## Computed surface energy and mean nearest-neighbour distance of films with (010) faces

Here are surface energy and mean nearest-neighbour distance for 13 films with (010) faces. The calculations used PET-MAD-S 1.6+D3(BJ) and were carried out in UPET.

```json
[
  {"crystal": "InAgS2(010)", "crystal structure": "Pna2_1", "film": "8.2 Å", "surface energy (J/m²)": 0.52, "mean nearest-neighbour distance (Å)": 2.4433},
  {"crystal": "ZnCdSeS(010)", "crystal structure": "Pmc2_1", "film": "21.1 Å", "surface energy (J/m²)": 0.56, "mean nearest-neighbour distance (Å)": 2.4098},
  {"crystal": "Cd5HgS6(010)", "crystal structure": "Cm", "film": "6.3 Å", "surface energy (J/m²)": 0.61, "mean nearest-neighbour distance (Å)": 2.4807},
  {"crystal": "AlIn2As2P(010)", "crystal structure": "Cm", "film": "4.1 Å", "surface energy (J/m²)": 0.70, "mean nearest-neighbour distance (Å)": 2.4139},
  {"crystal": "ZnCdSb3I(010)", "crystal structure": "Cc", "film": "15.0 Å", "surface energy (J/m²)": 0.72, "mean nearest-neighbour distance (Å)": 2.7316},
  {"crystal": "Al2Ga3InSb6(010)", "crystal structure": "Cm", "film": "6.6 Å", "surface energy (J/m²)": 0.74, "mean nearest-neighbour distance (Å)": 2.6517},
  {"crystal": "MgZnF4(010)", "crystal structure": "Cmmm", "film": "13.5 Å", "surface energy (J/m²)": 0.82, "mean nearest-neighbour distance (Å)": 1.9614},
  {"crystal": "Al2In2As3P(010)", "crystal structure": "Cm", "film": "8.2 Å", "surface energy (J/m²)": 0.84, "mean nearest-neighbour distance (Å)": 2.4384},
  {"crystal": "ZnSnAsP(010)", "crystal structure": "Cc", "film": "12.2 Å", "surface energy (J/m²)": 0.88, "mean nearest-neighbour distance (Å)": 2.4131},
  {"crystal": "Ba2LaNbO6(010)", "crystal structure": "C2/m", "film": "12.3 Å", "surface energy (J/m²)": 1.30, "mean nearest-neighbour distance (Å)": 2.1540},
  {"crystal": "Sc3AlInN5(010)", "crystal structure": "Cm", "film": "4.5 Å", "surface energy (J/m²)": 1.44, "mean nearest-neighbour distance (Å)": 2.1085},
  {"crystal": "MgTa2O6(010)", "crystal structure": "Pmn2_1", "film": "11.0 Å", "surface energy (J/m²)": 1.50, "mean nearest-neighbour distance (Å)": 1.8912},
  {"crystal": "MgSiN2(010)", "crystal structure": "Pna2_1", "film": "16.2 Å", "surface energy (J/m²)": 2.38, "mean nearest-neighbour distance (Å)": 1.7970}
]
```

The surface energies mostly run against the mean nearest-neighbour distances. A crystal with a larger mean nearest-neighbour distance usually has a lower surface energy. Al2Ga3InSb6(010) and ZnCdSeS(010) run against this tendency. The mean nearest-neighbour distance of Al2Ga3InSb6(010) is larger, at 2.6517 Å against 2.4098 Å. Yet its surface energy is higher, at 0.74 J/m² against 0.56 J/m². The surface energy ranges from 0.52 J/m² for InAgS2(010) to 2.38 J/m² for MgSiN2(010).